For 9 crystals that contain nickel, the density, minimum optical phonon frequency and mean nearest-neighbour distance were calculated with PET-OMAD-S in UPET and are given in the table. Values of the mean atomic mass derive from the formula rather than from the calculations.

```
crystal     structure  density (g/cm³)  min. optical phonon at Γ (cm⁻¹)  mean nearest-neighbour distance (Å)  mean atomic mass (u)
LaNi2     cubic Laves              9.0                            97.42                                2.705                  85.4
Zr2Ni          I4/mcm              7.6                            98.65                                2.675                  80.4
NiIr11          P-6m2             21.8                            28.50                                2.666                 181.1
Ni3Sb        P6_3/mmc              9.9                           106.06                                2.549                  74.5
AlNi2W        Heusler             10.9                           139.05                                2.533                  82.1
ZrNiSi           Pnma              6.8                           125.35                                2.460                  59.3
NbNiSi   half-Heusler              6.7                           256.50                                2.431                  59.9
NiSe         P4_2/mmc              6.4                           132.68                                2.290                  68.8
NiSi             Pnma              6.1                           154.28                                2.266                  43.4
```

The highest minimum optical phonon frequency in the table is found for NbNiSi (256.50 cm⁻¹), the lowest for NiIr11 (28.50 cm⁻¹). Where the minimum optical phonon frequency is higher, the mean nearest-neighbour distance is usually smaller. LaNi2 does not follow this tendency. Compared with NiIr11, it has the higher minimum optical phonon frequency (97.42 cm⁻¹ against 28.50 cm⁻¹), but the larger mean nearest-neighbour distance (2.705 Å against 2.666 Å). For the 3 crystals that contain silicon, the minimum optical phonon frequency averages 178.71 cm⁻¹. The remaining crystals average 100.39 cm⁻¹.